Calculated density and mean nearest-neighbour distance of 15 crystals that contain hafnium are given below. Method: SevenNet-l3i5. Program: SevenNet.

| crystal | structure | density (g/cm³) | mean nearest-neighbour distance (Å) |
|---|---|---|---|
| HfN | NiAs type | 13.7 | 2.271 |
| HfNi2 | cubic Laves | 11.9 | 2.584 |
| Hf5AlSiC3 | R3m | 10.5 | 2.399 |
| HfAl2PbO6 | Imm2 | 8.3 | 1.974 |
| Zr2HfSiN4 | Pmm2 | 8.2 | 2.137 |
| CaHf2PbO6 | Pmm2 | 8.1 | 2.126 |
| ZrHfN2F2 | P-4m2 | 8.1 | 2.214 |
| SrHfO3 | P4/mbm | 7.5 | 2.199 |
| Ba4ZrHf2SnO12 | I4/mmm | 7.3 | 2.272 |
| RbLaZrHfO6 | Cm | 6.7 | 2.199 |
| Hf2WMoO10 | Cm | 6.6 | 1.922 |
| BaMgZrHfO6 | Pmmm | 6.0 | 2.246 |
| ZrHfSi2Ge4O16 | C2/m | 6.0 | 1.884 |
| HfSnS4 | I4_1/a | 5.5 | 2.513 |
| Zr2HfTiS8 | C222 | 3.9 | 2.478 |

The data show no clear dependence of density on mean nearest-neighbour distance. The mean density is 10.0 g/cm³ among the 3 crystals that contain nitrogen and 7.4 g/cm³ among the others. HfN and Ba4ZrHf2SnO12 have nearly the same mean nearest-neighbour distance (2.271 Å and 2.272 Å) but clearly different densities (13.7 g/cm³ and 7.3 g/cm³). Calculations of this kind do not determine which crystals can be made. Some of those listed exist only on paper.